### Point defects in crystals that contain aluminium: calculated change in volume per atom, substitution energy, maximum atomic spin moment and maximum gap near the Fermi level

For 7 point defects in crystals that contain aluminium, the change in volume per atom, substitution energy, maximum atomic spin moment and maximum gap near the Fermi level given below were obtained from r2SCAN+D3(BJ)-ATM calculations performed with the unnamed plane-wave code.

| crystal | crystal structure | defect | change in volume (%) | substitution energy (eV) | max. spin moment of an atom (μB) | max. gap near the Fermi level (eV) |
|---|---|---|---|---|---|---|
| MgAlInSe4 | I-4 | Ge-doped, cell of 56 atoms | 0.4 | 2.84 | 0.2 | 1.59 |
| Al5In2As4P3 | R3m | Si-doped, cell of 42 atoms | 0.6 | 2.67 | 0.2 | 1.48 |
| LaAlO3 | R-3c | Ag-doped, cell of 40 atoms | 3.6 | 10.37 | 0.8 | 2.94 |
| Sr3Al2O6 | I4/mmm | P-doped, cell of 44 atoms | 4.2 | 7.96 | 0.4 | 1.22 |
| AlN | wurtzite | C-doped, +2.4% biaxial strain in the (0001) plane, cell of 48 atoms | 0.1 | 4.73 | 0.4 | 3.18 |
| CaAl2O4 | P2_1/m | Sc-doped, cell of 28 atoms | -1.0 | 1.68 | 0.6 | 4.71 |
| MgAl2O4 | Cmcm | H-doped, cell of 70 atoms | 0.6 | 8.02 | 0.1 | 4.42 |

We find no systematic dependence of the maximum atomic spin moment on the maximum gap near the Fermi level among these crystals. The maximum atomic spin moment is largest for Ag-doped LaAlO3 (0.8 μB) and smallest for H-doped MgAl2O4 (0.1 μB). The energies of the neutral defects studied here correspond to the exchange of atoms with the pure elements.